**Band gaps of crystals that contain gallium**

Calculated band gaps for 7 crystals that contain gallium (HSE06, VASP). These calculations use geometries relaxed earlier with PBEsol. The mean atomic mass is not a calculated result but follows from the formula.

| crystal | mean atomic mass (u) | band gap (eV) |
|---|---|---|
| Sc2Al2GaSb5 (Imm2) | 82 | 1.30 |
| Sc2AlGa3PN5 (P3) | 36 | 3.45 |
| Ga3In3As2P4 (Cm) | 69 | 1.23 |
| AlGaInSb3 (Pm) | 96 | 0.00 |
| ScGa2InB4N8 (C2) | 28 | 3.69 |
| Cs3GaCl6 (Fm-3m) | 68 | 5.28 |
| ScGaP2 (P-4m2) | 44 | 1.48 |

The largest band gap in the table is that of Cs3GaCl6 (5.28 eV), the smallest that of AlGaInSb3 (0.00 eV). In crystals whose mean atomic mass is higher, the band gap is mostly smaller. Against the trend, Cs3GaCl6 has a band gap of 5.28 eV, larger than the 3.45 eV of Sc2AlGa3PN5, even though its mean atomic mass of 68 u is higher than the 36 u of Sc2AlGa3PN5. Similar mean atomic mass, different band gap: Ga3In3As2P4 has 69 u and 1.23 eV, Cs3GaCl6 has 68 u and 5.28 eV. These calculations do not show whether all of these crystals can be made. Some exist only on paper.